This table brings together 16 crystals of space group P3m1 that contain sulfur and reports their band gaps, which we compute with mBJ in VASP. Before these calculations, the crystal structures had been relaxed with PBE. The mean atomic mass does not come from the calculations but follows directly from the formula.

| crystal | band gap (eV) | mean atomic mass (u) |
|---|---|---|
| NaLiS2 | 2.340 | 23.5 |
| Mg2SeS | 4.186 | 39.9 |
| MgZn7S8 | 3.797 | 46.2 |
| CsLiS2 | 2.487 | 51.0 |
| Zn5CdS6 | 3.058 | 52.6 |
| Zn3SeS2 | 2.952 | 56.5 |
| Zn2SeS | 2.765 | 60.4 |
| CdZnS2 | 2.906 | 60.5 |
| MgCd3S4 | 2.874 | 61.2 |
| Mg2Zn4Se5S | 2.901 | 61.4 |
| BeCd2SeS2 | 2.105 | 62.8 |
| Zn6Te2SeS3 | 1.536 | 68.6 |
| Zn6Hg2SeS7 | 1.958 | 68.6 |
| Cd3SeS2 | 2.052 | 80.1 |
| ZnHgS2 | 1.588 | 82.5 |
| Hg3SeS2 | 0.243 | 124.1 |

Hg3SeS2 has the smallest band gap of the set and Mg2SeS the largest, with 0.243 eV and 4.186 eV. As a rule, the crystals with the larger band gap show the lower mean atomic mass. Zn3SeS2 and NaLiS2 run against this trend: Zn3SeS2 has the larger band gap (2.952 eV against 2.340 eV), yet its mean atomic mass is higher, 56.5 u against 23.5 u. We also find the reverse behaviour for CdZnS2 and CsLiS2: the band gap of CdZnS2 (2.906 eV) is larger than that of CsLiS2 (2.487 eV), but the mean atomic mass of CdZnS2 (60.5 u) is higher than that of CsLiS2 (51.0 u). Replacing one element by the next in its group lowers the band gap each time: Zn3SeS2 2.952 eV, Cd3SeS2 2.052 eV, Hg3SeS2 0.243 eV.